# Results for crystals of three elements: calculated maximum zone-centre phonon frequency without LO shift and mean nearest-neighbour distance

This table reports calculated maximum zone-centre phonon frequency without LO shift and mean nearest-neighbour distance for 10 crystals of three elements. All values come from PBE calculations performed in Quantum ESPRESSO.

| crystal | max. phonon at Γ, no LO shift (cm⁻¹) | mean nearest-neighbour distance (Å) |
|---|---|---|
| LiAg2Sn (Heusler) | 265.6 | 2.8840 |
| BaCd2P2 (P-3m1) | 243.9 | 2.8032 |
| NiRuSi (half-Heusler) | 280.4 | 2.3881 |
| ScInN2 (P4/mmm) | 490.9 | 2.2973 |
| Cs2PdC2 (P-3m1) | 1813.6 | 2.2571 |
| Cs2PtC2 (P-3m1) | 1793.5 | 2.2500 |
| RbTaO3 (Amm2) | 548.5 | 2.1132 |
| LiCoO2 (R-3m) | 570.4 | 1.9775 |
| TiSiC2 (P6_3mc) | 782.7 | 1.9249 |
| MgSiO3 (R-3) | 761.8 | 1.8300 |

Crystals with a higher maximum zone-centre phonon frequency without LO shift tend to have a smaller mean nearest-neighbour distance, although the trend is not without exceptions. One departure from the trend concerns Cs2PdC2 and LiCoO2. With 1813.6 cm⁻¹ against 570.4 cm⁻¹, Cs2PdC2 has the higher maximum zone-centre phonon frequency without LO shift, but its mean nearest-neighbour distance (2.2571 Å) is larger than that of LiCoO2 (1.9775 Å). The 3 crystals that contain carbon have a mean maximum zone-centre phonon frequency without LO shift of 1463.3 cm⁻¹, compared with 451.6 cm⁻¹ for the remaining ones. With a maximum zone-centre phonon frequency without LO shift of 1813.6 cm⁻¹, Cs2PdC2 stands at the top of the set. BaCd2P2 stands at the bottom, with 243.9 cm⁻¹.